Table of effective hole mass, formation energy and minimum direct gap for crystals that contain scandium

Below are 16 crystals that contain scandium. For each, the effective hole mass, formation energy and minimum direct gap were calculated with PBEsol, using the unnamed code.

| crystal | hole mass (mₑ) | formation energy (eV/atom) | minimum direct gap (eV) |
|---|---|---|---|
| SrSc2HfO6 (R32) | 0.8 | -3.29 | 2.9 |
| Y2ScAlN4 (Cm) | 0.6 | -1.59 | 1.1 |
| Lu2Sc2Ga2InN7 (Imm2) | 0.4 | -1.09 | 1.0 |
| LaSc3O6 (P3m1) | 1.4 | -3.41 | 3.6 |
| Sc3V3N8 (P-6) | 1.2 | -1.09 | 1.1 |
| KMgScN2 (P-4m2) | 1.6 | -0.86 | 2.4 |
| Sc2Al2Ga2InN7 (Imm2) | 0.5 | -0.87 | 1.4 |
| Sc2Al2InN5 (R3m) | 0.6 | -1.23 | 1.6 |
| LiScO2 (P4_12_12) | 4.6 | -2.90 | 4.3 |
| Sc4InBP6 (P3m1) | 0.5 | -0.52 | 0.4 |
| ScAlGa2O6 (P-6m2) | 0.7 | -2.46 | 2.6 |
| ScAl2GaO6 (I-42m) | 1.3 | -2.63 | 2.2 |
| ScTa3O9 (Pnma) | 1.6 | -3.01 | 2.7 |
| ScAlO3 (R-3c) | 0.9 | -3.27 | 4.0 |
| ScAl2GaO6 (P-3m1) | 0.8 | -2.89 | 3.4 |
| ScPb2SbO6 (Amm2) | 0.6 | -1.85 | 1.1 |

On the whole, the effective hole mass is larger where the minimum direct gap is larger. This is a tendency, not a law. Not every pair follows this. ScAlO3 has a minimum direct gap of 4.0 eV, and KMgScN2 one of 2.4 eV. The effective hole mass of ScAlO3 is smaller, however, at 0.9 mₑ compared with 1.6 mₑ. The effective hole mass reaches its maximum for LiScO2 and its minimum for Lu2Sc2Ga2InN7. The two values are 4.6 mₑ and 0.4 mₑ.